For 9 crystals of space group Cm that contain selenium, the mean nearest-neighbour distance, formation energy, band gap and density were calculated with PBE+D3, using CP2K 2026.2, and the results are collected in the following table.

| crystal | mean nearest-neighbour distance (Å) | formation energy (eV/atom) | band gap (eV) | density (g/cm³) |
|---|---|---|---|---|
| Bi3SbTe3Se2S | 2.92 | -0.2611 | 0.33 | 7.051 |
| Bi3SbTe3SeS2 | 2.86 | -0.2638 | 0.51 | 6.872 |
| BiSbSe3 | 2.74 | -0.2674 | 0.18 | 6.629 |
| Bi3SbTe3Se3 | 2.95 | -0.2677 | 0.30 | 7.179 |
| Bi6Te4Se3S2 | 2.97 | -0.2983 | 0.21 | 7.354 |
| Bi4TeSeS4 | 2.83 | -0.3473 | 0.46 | 6.903 |
| Bi4TeSe3S2 | 2.88 | -0.3504 | 0.29 | 7.213 |
| AlGa2InSe6 | 2.52 | -0.5405 | 0.37 | 5.243 |
| MgZnSe2 | 2.49 | -0.9449 | 1.72 | 4.166 |

Bi6Te4Se3S2 shows the largest mean nearest-neighbour distance in the table (2.97 Å), while the smallest belongs to MgZnSe2 (2.49 Å). As the density increases, the mean nearest-neighbour distance mostly increases too. Compare Bi4TeSeS4 with Bi3SbTe3SeS2. The density is higher for Bi4TeSeS4 (6.903 g/cm³, against 6.872 g/cm³), while the mean nearest-neighbour distance of Bi4TeSeS4 is smaller (2.83 Å, against 2.86 Å).

The band gaps obtained with PBE+D3 should be read with the understanding that they are usually smaller than measured ones.